## Overview of band gap and density in crystals that contain gallium

All 8 crystals that contain gallium in the table were calculated in SIESTA with LDA, and the band gap and density given are the resulting values.

| crystal | band gap (eV) | density (g/cm³) |
|---|---|---|
| Mn3GaC (Pm-3m) | 0.000 | 7.845 |
| Ti3Ga (P6_3/mmc) | 0.000 | 5.794 |
| BaGa5 (P6/mmm) | 0.000 | 6.351 |
| Nb3Ga (Pm-3n) | 0.000 | 8.767 |
| GaTlTe2 (I4/mcm) | 0.000 | 7.596 |
| AlGa2As2N (I-4m2) | 0.000 | 5.030 |
| Ga3AlAs4 (R3m) | 0.731 | 4.960 |
| ZnAlGaSe4 (I-4) | 1.881 | 4.903 |

In this set, ZnAlGaSe4 has the lowest density, at 4.903 g/cm³, and Nb3Ga the highest density, at 8.767 g/cm³. The density and the band gap run roughly against each other in this table, in that a higher density usually comes with a smaller band gap. Ga3AlAs4 and ZnAlGaSe4 have almost the same density (4.960 g/cm³ and 4.903 g/cm³), but their band gap differs clearly: 0.731 eV against 1.881 eV.